On the defect formation energy and density of states near the Fermi level of point defects in crystals that contain rhodium

The following table gives the calculated defect formation energy and density of states near the Fermi level of 7 point defects in crystals that contain rhodium. The calculations were carried out with PBE in VASP.

| crystal | crystal structure | defect | defect formation energy (eV) | DOS within 0.4 eV of the Fermi level (states/eV per atom) |
|---|---|---|---|---|
| Rh | fcc | Rh interstitial, cell of 28 atoms | 7.49 | 1.37 |
| Rh3Mo | P6_3/mmc | Mo vacancy, cell of 23 atoms | 2.50 | 0.90 |
| Al8Cu3Rh | C2 | Al vacancy (site 4 of 4), cell of 35 atoms | 1.70 | 0.38 |
| AlRhRu | I4mm | Ru vacancy, cell of 26 atoms | 0.67 | 1.10 |
| ScRh3B | Pm-3m | Sc-on-Rh antisite, cell of 40 atoms | 0.48 | 0.40 |
| RhO2 | P4_2/mnm | H interstitial, cell of 25 atoms | −0.62 | 0.56 |
| Al4RhIr | I4/mmm | N interstitial, cell of 25 atoms | −1.05 | 0.31 |

Crystals with a higher defect formation energy tend to have a higher density of states near the Fermi level as well. The tendency does not hold for the Al vacancy in Al8Cu3Rh and the H interstitial in RhO2. Here the Al vacancy in Al8Cu3Rh has the higher defect formation energy (1.70 eV, against −0.62 eV for the H interstitial in RhO2), but its density of states near the Fermi level, 0.38 states/eV per atom, is lower than the 0.56 states/eV per atom found for the H interstitial in RhO2. The highest density of states near the Fermi level in the table is found for the Rh interstitial in Rh (1.37 states/eV per atom), and the lowest density of states near the Fermi level for the N interstitial in Al4RhIr (0.31 states/eV per atom). The defects are neutral, and their energies refer to atoms exchanged with the pure elements.